The table below lists the effective hole mass, effective electron mass and minimum direct gap of 12 crystals that contain sulfur, all calculated with PBEsol+D3 in GPAW. For the crystal structures we relied on a previous relaxation done with PBE+D3(BJ).

```
crystal           hole mass (mₑ)  electron mass (mₑ)  minimum direct gap (eV)
GeS2 (P4_2/nmc)             1.16                0.20                     1.17
Al4Se3S (P3m1)              0.44                0.70                     2.08
Al2SeS (P-6m2)              0.50                0.78                     2.24
Al4Te2SeS (P3m1)            0.37                0.43                     1.22
GaIn3S4 (P3m1)              0.25                0.14                     0.67
In2SeS (P-6m2)              0.13                0.08                     0.34
Al8Se5S3 (P3m1)             0.47                0.64                     2.14
In2SeS (P-3m1)              0.15                0.08                     0.42
Ga3SeS2 (C2/m)              0.31                0.15                     1.12
Ga4Te2SeS (P3m1)            0.26                0.14                     0.45
GaInS2 (R3m)                0.27                0.15                     0.84
GaS (P6_3/mmc)              0.39                0.54                     1.57
```

Most of the time, the crystals whose effective electron mass is larger are also the ones whose minimum direct gap is larger. One case that goes against this is Al4Se3S compared with Al8Se5S3. With an effective electron mass of 0.70 mₑ against 0.64 mₑ, Al4Se3S has the larger effective electron mass, but its minimum direct gap of 2.08 eV is smaller than the 2.14 eV of Al8Se5S3.